Calculated band gap and mean nearest-neighbour distance for crystals of three elements

Using VASP with LAK, we computed the band gap and mean nearest-neighbour distance of 8 crystals of three elements. The table summarizes the results.

| crystal | structure | band gap (eV) | mean nearest-neighbour distance (Å) |
|---|---|---|---|
| B3BiO6 | C2 | 4.293 | 1.45 |
| In2BiP | R3m | 0.000 | 2.70 |
| CrSO6 | P4/mmm | 0.000 | 1.67 |
| Ni3Cu3Sn2 | R-3m | 0.000 | 2.60 |
| GeSiC2 | P-4m2 | 2.270 | 1.93 |
| HfNiGe | half-Heusler | 0.756 | 2.55 |
| SiGe2Pb | P-4m2 | 0.000 | 2.56 |
| TiSiC2 | P6_3mc | 1.623 | 1.94 |

Crystals with a larger band gap tend to have a smaller mean nearest-neighbour distance. Compare HfNiGe and CrSO6: HfNiGe has the larger band gap, 0.756 eV against 0.000 eV, yet its mean nearest-neighbour distance of 2.55 Å is larger than the 1.67 Å found for CrSO6.